Calculated formation energy and mean nearest-neighbour distance for crystals that contain iridium

For 10 crystals that contain iridium, we compute the formation energy and mean nearest-neighbour distance with PET-OMat-S+D3(BJ), using UPET, and collect the results in the table below.

```
crystal     structure  formation energy (eV/atom)  mean nearest-neighbour distance (Å)
IrP2           P2_1/c                       -0.78                               2.2484
TaIrS4         Pmn2_1                       -0.89                               2.3923
IrSbS          Pca2_1                       -0.60                               2.4426
IrAs2          P2_1/c                       -0.48                               2.4450
TiIrBr6          C2/c                       -1.01                               2.5099
IrSbSe         Pca2_1                       -0.50                               2.5531
IrSbTe         Pca2_1                       -0.45                               2.6487
Hf2AgIrSn2        R3m                       -0.46                               2.6969
TaIrTe4        Pmn2_1                       -0.35                               2.7079
IrBi2          P2_1/c                       -0.01                               2.7234
```

IrBi2 has the highest formation energy in the table (-0.01 eV/atom), and TiIrBr6 has the lowest formation energy (-1.01 eV/atom). As a rule, the table shows a larger mean nearest-neighbour distance for crystals whose formation energy is higher.

Compared with TiIrBr6, IrP2 goes against the trend. It has a higher formation energy, -0.78 eV/atom instead of -1.01 eV/atom, and still its mean nearest-neighbour distance of 2.2484 Å is smaller than the 2.5099 Å of TiIrBr6. The formation energy climbs steadily through the series IrSbS -0.60 eV/atom, IrSbSe -0.50 eV/atom, IrSbTe -0.45 eV/atom, in which one element moves down its group.